Calculated Young's modulus, formation energy and elastic constant C44 for crystals that contain boron

For each of 18 crystals that contain boron, the table gives the Young's modulus, formation energy and elastic constant C44 as calculated with PBE in the unnamed code.

| crystal | structure | Young's modulus (GPa) | formation energy (eV/atom) | C44 (GPa) |
|---|---|---|---|---|
| B2PN | P-4m2 | 477.09 | −0.27 | 237 |
| GaB5P6 | P31m | 293.59 | −0.31 | 106 |
| Si2B13 | R-3m | 273.15 | 0.26 | 90 |
| Al2B2AsPN2 | P3m1 | 263.37 | −0.63 | 75 |
| Ge2B13 | R-3m | 256.64 | 0.34 | 82 |
| GdB6 | Pm-3m | 240.57 | −0.46 | 50 |
| CaB6 | Pm-3m | 212.93 | −0.41 | 41 |
| ScAlB2N4 | P-42m | 201.58 | −0.75 | 49 |
| InBPN | P3m1 | 183.99 | −0.11 | 48 |
| BPO4 | I-4 | 135.35 | −2.28 | 64 |
| Sc3InB | Pm-3m | 133.60 | −0.41 | 51 |
| InBSbP | R3m | 109.47 | 0.11 | 36 |
| Ca3BAsO3 | P6_3/mmc | 104.22 | −2.39 | 34 |
| LaGaB2O6 | R3 | 94.80 | −2.54 | 19 |
| ScBS3 | R-3c | 85.24 | −1.07 | 33 |
| Mg6Zn2BN | P4/mmm | 78.36 | −0.02 | 22 |
| InBSb2 | P-4m2 | 67.03 | 0.39 | 34 |
| B2Te5 | I4/m | 41.17 | 0.20 | 15 |

As a tendency, a higher elastic constant C44 goes with a higher Young's modulus. Compare Sc3InB with CaB6: the elastic constant C44 is 51 GPa against 41 GPa, so higher for Sc3InB, while the Young's modulus of Sc3InB is lower, 133.60 GPa against 212.93 GPa. Values of Young's modulus range from 41.17 GPa for B2Te5 to 477.09 GPa for B2PN.